Listed below are the minimum direct gap and effective electron mass of 17 crystals that contain indium, as calculated with vdW-DF-cx in SIESTA. The atomic positions and cell shapes were relaxed with PBEsol first.

| crystal | structure | minimum direct gap (eV) | electron mass (mₑ) |
|---|---|---|---|
| ScInO3 | R32 | 3.13 | 0.348 |
| Al2GaInSe6 | Cm | 0.75 | 0.150 |
| InPO4 | P3_121 | 3.24 | 0.505 |
| Sc4AlInN6 | Cm | 1.38 | 0.393 |
| Sc3In2N5 | R-3m | 1.85 | 0.590 |
| AlIn4P5 | R3m | 1.07 | 0.087 |
| Sc4GaInN6 | Cm | 1.37 | 0.415 |
| AlIn4As3P2 | I-4m2 | 0.50 | 0.040 |
| AlInCu2O4 | C2/m | 1.18 | 0.481 |
| ScIn2Cu3O6 | C2/m | 1.25 | 0.571 |
| AlIn3Cu4O8 | C2/m | 0.74 | 0.474 |
| YSc4InN6 | Cm | 1.13 | 0.296 |
| InAlN2 | P3m1 | 1.09 | 0.159 |
| ScInN2 | Pmma | 1.08 | 0.240 |
| AlGa2In3N6 | P31m | 0.66 | 0.101 |
| Sc4InBN6 | Cm | 1.57 | 0.636 |
| ScInN2 | R-3m | 1.49 | 0.402 |

InPO4 has the largest minimum direct gap of all entries (3.24 eV), while AlIn4As3P2 has the smallest (0.50 eV). In most cases, the crystal with the larger minimum direct gap also has the larger effective electron mass. An exception: ScInO3 has a minimum direct gap of 3.13 eV and ScIn2Cu3O6 one of 1.25 eV, so the minimum direct gap of ScInO3 is larger. Even so, the effective electron mass of ScInO3 (0.348 mₑ) is smaller than that of ScIn2Cu3O6 (0.571 mₑ). A further case that runs against the tendency: YSc4InN6 has a larger minimum direct gap than AlIn3Cu4O8 (1.13 eV and 0.74 eV), and still its effective electron mass is smaller, at 0.296 mₑ compared with 0.474 mₑ for AlIn3Cu4O8. Averaged over the 8 crystals that contain aluminium, the minimum direct gap is 0.92 eV. For the remaining crystals the mean is 1.79 eV.

Not all of these crystals may be possible to make, and calculations of this kind can't tell us which. Some exist only on paper.